# Distance to the site's neighbours, change in volume per atom and substitution energy in point defects in crystals that contain antimony

What follows is a table of distance to the site's neighbours, change in volume per atom and substitution energy for 17 point defects in crystals that contain antimony, all of it calculated with PBE in VASP 6.6.1.

\begin{tabular}{lrrrrr}
\hline
crystal & crystal structure & defect & mean distance to neighbours (Å) & change in volume (\%) & substitution energy (eV) \\
\hline
Li2AgSb & Cmcm & Ge-doped, cell of 32 atoms & 2.87 & -2.110 & 1.099 \\
PtSb & NiAs type & Au-doped, cell of 32 atoms & 2.86 & 0.782 & 0.788 \\
AlGa5Sb6 & Cm & In-doped, cell of 24 atoms & 2.82 & 1.679 & 0.188 \\
PtSb2 & Pa-3 & In-doped, cell of 24 atoms & 2.79 & 0.368 & 0.648 \\
AlIn2Sb3 & P3m1 & Ga-doped, cell of 24 atoms & 2.76 & 0.015 & 0.029 \\
Nb2MnCoSb2 & R3m & Pt-doped, cell of 24 atoms & 2.72 & 2.250 & 0.235 \\
AlGaBiSb & P3m1 & Zn-doped, +0.75\% biaxial strain in the (0001) plane, cell of 36 atoms & 2.71 & -0.044 & 0.285 \\
AlGa2Sb3 & P3m1 & Zn-doped, cell of 24 atoms & 2.65 & -0.652 & 0.439 \\
GaSb & wurtzite & Zn-doped, cell of 36 atoms & 2.65 & -0.970 & 0.280 \\
Ga2InSb3 & P3m1 & As-doped, cell of 24 atoms & 2.62 & -1.713 & -0.082 \\
In2SbP & R3m & Ge-doped, cell of 28 atoms & 2.61 & -0.521 & 1.150 \\
In4SbAsP2 & R3m & Ge-doped, cell of 32 atoms & 2.60 & -0.562 & 1.107 \\
AlInSbP & R3m & S-doped, cell of 28 atoms & 2.59 & -2.143 & -1.013 \\
AlInSbAs & R3m & Ga-doped, cell of 28 atoms & 2.59 & -1.471 & -0.045 \\
Ga4Sb3As & R3m & Si-doped, cell of 32 atoms & 2.47 & -0.573 & 0.963 \\
In6SbP5 & Pm & Zn-doped, cell of 24 atoms & 2.44 & -2.550 & 0.325 \\
LiSn2SbO6 & R3 & Nb-doped, cell of 30 atoms & 2.03 & 1.853 & -2.745 \\
\hline
\end{tabular}

Knowing the distance to the site's neighbours of a crystal in this table does not help much in guessing its substitution energy. For Ge-doped In2SbP and S-doped AlInSbP, the distances to the site's neighbours of 2.61 Å and 2.59 Å are practically the same, while the substitution energies of 1.150 eV and -1.013 eV differ clearly.